### Computed density, volume per atom and band gap for crystals that contain calcium

The table below lists the density, volume per atom and band gap of 10 crystals that contain calcium, calculated with PW91 in Quantum ESPRESSO.

| crystal | structure | density (g/cm³) | volume per atom (Å³) | band gap (eV) |
|---|---|---|---|---|
| CaCd | CsCl type | 4.49 | 28.171 | 0.000 |
| CaCu5 | P6/mmm | 6.51 | 15.209 | 0.000 |
| CaPt5 | P6/mmm | 15.18 | 18.519 | 0.000 |
| CaSn3 | Cu3Au type | 6.10 | 26.973 | 0.000 |
| CaIn2Si2 | P4mm | 3.81 | 28.380 | 0.000 |
| Ca3SbN | Pm-3m | 3.71 | 22.941 | 0.447 |
| Ba2CaWO6 | I4/m | 6.56 | 15.052 | 2.943 |
| CaBr2 | fluorite | 3.62 | 30.576 | 3.869 |
| CaBrCl | half-Heusler | 3.07 | 28.037 | 4.365 |
| CaCl2 | fluorite | 2.42 | 25.432 | 4.871 |

As a general tendency, rather than a rule, the crystals with a larger band gap are those with a lower density. The tendency does not hold for Ba2CaWO6 and CaIn2Si2. The band gap is 2.943 eV for Ba2CaWO6 and 0.000 eV for CaIn2Si2, but the density of Ba2CaWO6, 6.56 g/cm³, is higher than the 3.81 g/cm³ of CaIn2Si2. As PW91 typically yields slightly larger volumes than are measured, the calculated densities are usually slightly lower than measured ones.